Crystals of space group I-4m2, computed mean nearest-neighbour distance, minimum optical phonon frequency and elastic constant C44

Below are 12 crystals of space group I-4m2. For each, mean nearest-neighbour distance, minimum optical phonon frequency and elastic constant C44 were calculated with MACE-MPA-0, using MACE 0.3.16.

```
crystal    mean nearest-neighbour distance (Å)  min. optical phonon at Γ (cm⁻¹)  C44 (GPa)
Cu3Pd3Sb2                               2.7205                             64.8       38.9
GaIn2Bi2P                               2.6988                             39.7       21.6
Cu2PtRh                                 2.6585                            117.2       88.8
Ga3Sb2As                                2.6022                             56.0       38.1
LaFePtSi2                               2.5669                            103.5       76.3
BaFeCoAs2                               2.5377                             97.2       40.7
Si3GeSn2                                2.5262                             72.7       34.8
Al5As4P                                 2.4495                             76.5       50.6
Mg2Cu3O5                                1.9754                             76.6       43.5
Si5GeC4                                 1.9507                            112.5       87.7
LaTaSi2O8                               1.7571                            110.5       54.8
LuNbSi2O8                               1.7288                            136.2       82.7
```

The elastic constant C44 is highest for Cu2PtRh (88.8 GPa) and lowest for GaIn2Bi2P (21.6 GPa). A higher elastic constant C44 mostly goes with a higher minimum optical phonon frequency. Al5As4P and BaFeCoAs2 break the trend. The elastic constant C44 is higher for Al5As4P (50.6 GPa) than for BaFeCoAs2 (40.7 GPa). The minimum optical phonon frequency is lower for Al5As4P (76.5 cm⁻¹) than for BaFeCoAs2 (97.2 cm⁻¹). The crystals that contain silicon number 5. Their elastic constant C44 is 67.3 GPa on average, against 46.0 GPa for the others.